Collected here are 11 crystals of two elements together with their minimum direct gaps, as calculated in VASP with r2SCAN0. Before these calculations, the structures were relaxed with PBE, which is not the method used for the values themselves. The mean atomic mass listed here follows from the formula and is not an outcome of the calculations.

\begin{tabular}{lrrr}
\hline
crystal & structure & mean atomic mass (u) & minimum direct gap (eV) \\
\hline
SiO2 & rutile & 20.0 & 8.3 \\
ZrO2 & Pca2\_1 & 41.1 & 6.8 \\
TiO2 & Pnma & 26.6 & 5.8 \\
Nb2O5 & Pbam & 38.0 & 4.9 \\
AlP & wurtzite & 29.0 & 4.1 \\
GaN & wurtzite & 41.9 & 3.9 \\
CdO & rock salt & 64.2 & 3.0 \\
Si7Ge3 & R3m & 41.4 & 2.4 \\
InP & wurtzite & 72.9 & 2.2 \\
SiGe7 & P3m1 & 67.1 & 1.4 \\
HgS & P6\_3mc & 116.3 & 1.2 \\
\hline
\end{tabular}

At 8.3 eV, the minimum direct gap of SiO2 is the largest in the table. At the other end stands HgS, whose minimum direct gap of 1.2 eV is the smallest. On the whole, the minimum direct gap is smaller where the mean atomic mass is higher, although the rule is not strict. ZrO2 and AlP provide a counterexample. The mean atomic mass of ZrO2 is higher (41.1 u against 29.0 u), but the minimum direct gap of ZrO2 is larger (6.8 eV against 4.1 eV). ZrO2 and GaN have nearly the same mean atomic mass, 41.1 u and 41.9 u, but clearly different minimum direct gaps, 6.8 eV and 3.9 eV.